Minimum direct gap, ionisation energy, mean nearest-neighbour distance and layer spacing calculated for sheets that contain iodine

For 9 sheets that contain iodine, the minimum direct gap, ionisation energy, mean nearest-neighbour distance and layer spacing were calculated with r2SCAN+D3(BJ), using VASP 6.6.1. The results are given in the table below.

| crystal | form | minimum direct gap (eV) | ionisation energy (eV) | mean nearest-neighbour distance (Å) | layer spacing (Å) |
|---|---|---|---|---|---|
| CuI | 5 layers | 2.2 | 4.79 | 2.64 | 6.28 |
| HgI2 | 5 layers | 1.6 | 6.26 | 2.83 | 6.31 |
| MgI2 | 2 layers | 4.7 | 6.71 | 2.92 | 6.92 |
| YSbI6 | 2 layers | 2.9 | 6.42 | 3.03 | 6.94 |
| BiI3 | 2 layers | 2.9 | 6.69 | 3.09 | 7.03 |
| BiSbI6 | 2 layers | 2.4 | 6.35 | 3.04 | 7.04 |
| PbI2 | turned 180°, I over a deeper I | 2.9 | 6.59 | 3.24 | 7.11 |
| BiIO | 3 layers | 2.2 | 6.58 | 2.69 | 9.26 |
| ZrIN | 2 layers | 1.7 | 6.14 | 2.42 | 9.51 |

At the upper end of the layer spacing values is ZrIN, with 9.51 Å. At the lower end is CuI, with 6.28 Å. Knowing the layer spacing of a crystal in this table says little about its ionisation energy. Two crystals with nearly equal layer spacing are CuI (6.28 Å) and HgI2 (6.31 Å). Their ionisation energy still differs clearly: 4.79 eV for CuI, 6.26 eV for HgI2.